**Nitrogen vacancies in crystals that contain nitrogen: computed outward shift of the neighbours, density of states near the Fermi level and maximum shift of a host atom**

Using Quantum ESPRESSO with PBEsol, the outward shift of the neighbours, density of states near the Fermi level and maximum shift of a host atom were calculated for 12 nitrogen vacancies in crystals that contain nitrogen, and the table below gives the values.

\begin{tabular}{lrrrrr}
\hline
crystal & crystal structure & defect & mean outward shift of neighbours (Å) & DOS within 0.4 eV of the Fermi level (states/eV per atom) & max. shift of a host atom (Å) \\
\hline
NbN & WC type & N vacancy, cell of 35 atoms & 0.011 & 0.24 & 0.016 \\
Hf4CN3 & R-3m & N vacancy (site 2 of 2), cell of 31 atoms & 0.042 & 0.27 & 0.043 \\
Zr2HfN3 & I4/mmm & N vacancy (next to 4 Hf and 2 Zr), cell of 29 atoms & 0.050 & 0.33 & 0.063 \\
Zr2Ti2CN3 & R3m & N vacancy (site 2 of 3), cell of 31 atoms & 0.070 & 0.35 & 0.102 \\
Zr2TiN3 & P-3m1 & N vacancy (next to 6 Zr), cell of 23 atoms & 0.037 & 0.39 & 0.037 \\
ZrTi3N4 & Pm-3m & N vacancy (next to 6 Ti), cell of 31 atoms & 0.146 & 0.39 & 0.146 \\
WMoN2 & P6\_3/mmc & N vacancy, cell of 31 atoms & -0.015 & 0.40 & 0.072 \\
TiN & rock salt & N vacancy, cell of 31 atoms & 0.089 & 0.41 & 0.089 \\
TiMo7N8 & P3m1 & N vacancy (site 2 of 4), cell of 31 atoms & 0.041 & 0.44 & 0.072 \\
CrMoN2 & P3m1 & N vacancy (site 1 of 4), cell of 31 atoms & 0.018 & 0.55 & 0.163 \\
Zr3Ti5N4 & Amm2 & N vacancy (next to 4 Ti and 2 Zr), cell of 23 atoms & 0.054 & 0.64 & 0.124 \\
La3InN & Pm-3m & N vacancy, cell of 39 atoms & 0.122 & 0.66 & 0.122 \\
\hline
\end{tabular}

With 0.66 states/eV per atom, the N vacancy in La3InN shows the highest density of states near the Fermi level of the set, whereas the N vacancy in NbN, at 0.24 states/eV per atom, shows the lowest density of states near the Fermi level. In most cases, a crystal with a higher density of states near the Fermi level also has a larger maximum shift of a host atom. For the N vacancy in TiMo7N8 and the N vacancy in ZrTi3N4 the tendency does not hold. With 0.44 states/eV per atom, the density of states near the Fermi level of the N vacancy in TiMo7N8 is higher than the 0.39 states/eV per atom of the N vacancy in ZrTi3N4, yet its maximum shift of a host atom, 0.072 Å, is smaller than 0.146 Å.